**Table of formation energy, density and volume per atom for crystals of space group P-4m2**

Using VASP 6.6.1 at the PBE level, the formation energy, density and volume per atom were obtained for 9 crystals of space group P-4m2. They are listed below. The mean atomic mass column is obtained from the formula, not from the calculations.

```
crystal      formation energy (eV/atom)  mean atomic mass (u)  density (g/cm³)  volume per atom (Å³)
AlBP2                             -0.27                 24.93              2.6                  16.0
GaBP2                             -0.19                 35.62              3.7                  15.9
AlIn5P6                           -0.29                 65.58              4.3                  25.4
InBP2                              0.06                 46.89              4.3                  18.1
KNaPbN2                            0.53                 59.46              4.5                  21.8
AlInB2N4                          -0.43                 27.43              5.0                   9.2
La2MoSbSe2                        -0.93                108.91              6.8                  26.5
Ba3Hf3Al2O2                       -0.72                103.34              7.2                  23.9
ZrHf2NbO8                         -3.19                 55.76              8.3                  11.2
```

On the whole, the mean atomic mass is higher where the volume per atom is larger. AlBP2 and ZrHf2NbO8 go against this: AlBP2 has the larger volume per atom (16.0 Å³ against 11.2 Å³), yet its mean atomic mass is lower (24.93 u against 55.76 u).

No monotonic trend in the volume per atom appears down the group in AlBP2 16.0 Å³, GaBP2 15.9 Å³, InBP2 18.1 Å³. The 4 crystals that contain boron have a mean volume per atom of 14.8 Å³. The others average 21.8 Å³. At 26.5 Å³, the volume per atom of La2MoSbSe2 is the largest in the table. That of AlInB2N4, 9.2 Å³, is the smallest.